# Crystals that contain sulfur and their calculated linear thermal expansion coefficient at 300 K and density

For 6 crystals that contain sulfur, we calculated the linear thermal expansion coefficient at 300 K and density with PBEsol, using VASP, and collect the results in the following table.

| crystal | structure | linear thermal expansion at 300 K (×10⁻⁶/K) | density (g/cm³) |
|---|---|---|---|
| Cd2HgTeS2 | P3m1 | 3.83 | 6.1 |
| Cd2TeS | R3m | 5.49 | 5.5 |
| PdAsS | P2_13 | 8.04 | 6.8 |
| Fe2Se3S | Pm | 8.32 | 6.9 |
| La3PbS4 | Pm-3m | 11.86 | 6.3 |
| CuS2 | Pa-3 | 14.18 | 4.6 |

The linear thermal expansion coefficient at 300 K is largest for CuS2 (14.18 ×10⁻⁶/K) and smallest for Cd2HgTeS2 (3.83 ×10⁻⁶/K). Knowing the density of a crystal in this set tells one little about its linear thermal expansion coefficient at 300 K.